### Formation energy and mean nearest-neighbour distance of crystals of space group R-3m

Here 9 crystals of space group R-3m are set side by side by their formation energy and mean nearest-neighbour distance. Every value was computed with PBEsol using SIESTA 5.4.2.

```
crystal     formation energy (eV/atom)  mean nearest-neighbour distance (Å)
Sr2TeSe                          -2.00                               3.1679
NaCuBr2                          -0.99                               2.7418
NiRu                              0.14                               2.5161
MgSiP2                           -0.28                               2.4902
Hf2AsC                           -1.02                               2.4193
Zr2HfWCl12                       -1.47                               2.4021
GaCuSe2                          -0.14                               2.3555
CoPtSe2                           0.06                               2.3431
Ti5CN4                           -1.98                               2.1097
```

The mean nearest-neighbour distance spans a range from 2.1097 Å for Ti5CN4 up to 3.1679 Å for Sr2TeSe. Comparing the formation energy with the mean nearest-neighbour distance reveals no obvious pattern among these crystals. With a formation energy of -2.00 eV/atom for Sr2TeSe and -1.98 eV/atom for Ti5CN4, the two crystals are nearly matched, but their mean nearest-neighbour distance is not, at 3.1679 Å and 2.1097 Å.